This table holds calculated maximum gap near the Fermi level and maximum shift of a host atom for 7 point defects in crystals that contain antimony. The method was PBE, run in the unnamed code.

| crystal | crystal structure | defect | max. gap near the Fermi level (eV) | max. shift of a host atom (Å) |
|---|---|---|---|---|
| InSb | zinc blende | Sb vacancy, cell of 31 atoms | 0.2 | 0.708 |
| GaInSbP | P222_1 | P vacancy, cell of 31 atoms | 0.3 | 0.708 |
| GaAlSb2 | R3m | Sb vacancy (next to 1 Al and 3 Ga), cell of 27 atoms | 0.4 | 0.653 |
| Al3SbAs2 | I-4m2 | Al-on-Sb antisite, cell of 54 atoms | 0.5 | 0.175 |
| Al2SbAs | P-4m2 | Sb vacancy, cell of 31 atoms | 0.5 | 0.645 |
| BSb | zinc blende | Cu interstitial, cell of 33 atoms | 0.7 | 0.086 |
| Ba2BiSbCl2O4 | Amm2 | Cl vacancy (21-fold site), cell of 29 atoms | 2.3 | 0.051 |

Where the maximum shift of a host atom is larger, the maximum gap near the Fermi level is mostly smaller.